VASP 6.6.1 was used with HSE03 for all entries. The table holds maximum atomic spin moment and gap between filled and empty levels. It covers 10 point defects in crystals that contain cadmium. The geometries were not relaxed in this step. They had been relaxed with PBEsol before.

| crystal | crystal structure | defect | max. spin moment of an atom (μB) | gap between filled and empty levels (eV) |
|---|---|---|---|---|
| CdTe | wurtzite | Cd vacancy, cell of 35 atoms | 0.2 | 0.00 |
| CdHgTeSe | R3m | Sb-doped, cell of 28 atoms | 0.3 | 0.00 |
| Cd3SeS2 | Cm | Cd vacancy (site 5 of 6), cell of 35 atoms | 0.2 | 0.00 |
| MgIn4CdO8 | F-43m | Mg-on-In antisite, cell of 28 atoms | 0.3 | 0.06 |
| ZnAl4CdO8 | F-43m | Cd-on-Al antisite, cell of 28 atoms | 0.2 | 0.16 |
| Mg3ZnCd2Se6 | Cm | 5.56% P | 0.3 | 0.49 |
| CdSnO3 | R32 | 16.7% N | 0.5 | 0.73 |
| ZnCdW2O8 | P2 | 12.5% F | 0.8 | 0.83 |
| MgCdCl4 | – | Cl vacancy (next to 1 Cd and 2 Mg), sheet, cell of 23 atoms | 0.3 | 1.16 |
| Cd5SeS4 | Cm | Mn-doped, cell of 30 atoms | 4.4 | 1.63 |

There is a trend here. Where the maximum atomic spin moment is larger, the gap between filled and empty levels is mostly larger as well. An exception is Sb-doped CdHgTeSe compared with the Cd-on-Al antisite in ZnAl4CdO8. Its maximum atomic spin moment is larger: 0.3 μB versus 0.2 μB. Its gap between filled and empty levels is smaller: 0.00 eV versus 0.16 eV.